**Films with (100) faces, calculated surface energy and mean nearest-neighbour distance**

Below are calculated values of the surface energy and mean nearest-neighbour distance for 9 films with (100) faces. The method throughout was MACE-MPA-0, run in MACE.

```
crystal         crystal structure    film  surface energy (J/m²)  mean nearest-neighbour distance (Å)
ZnHgSe2(100)               Pna2_1   7.2 Å                    0.2                               2.4856
Sr2RuMoO6(100)               I4/m   5.6 Å                    0.8                               1.9905
Ga2O3(100)                   Pbcn   7.4 Å                    1.1                               1.9095
AlCuAg(100)                  I4mm   7.9 Å                    1.2                               2.5653
HfPtGe2(100)               Pmn2_1   7.7 Å                    1.3                               2.6140
RhGe(100)                    Pnma   8.5 Å                    1.6                               2.4672
GaRu3(100)                 I4/mmm   7.4 Å                    2.1                               2.6194
FeNi(100)                  P4/nmm   7.5 Å                    2.6                               2.4238
Ni6Pt(100)                   C2/m  15.0 Å                    2.7                               2.4701
```

No obvious pattern links the surface energy of these crystals to their mean nearest-neighbour distance. The surface energy is highest for Ni6Pt(100) (2.7 J/m²) and lowest for ZnHgSe2(100) (0.2 J/m²).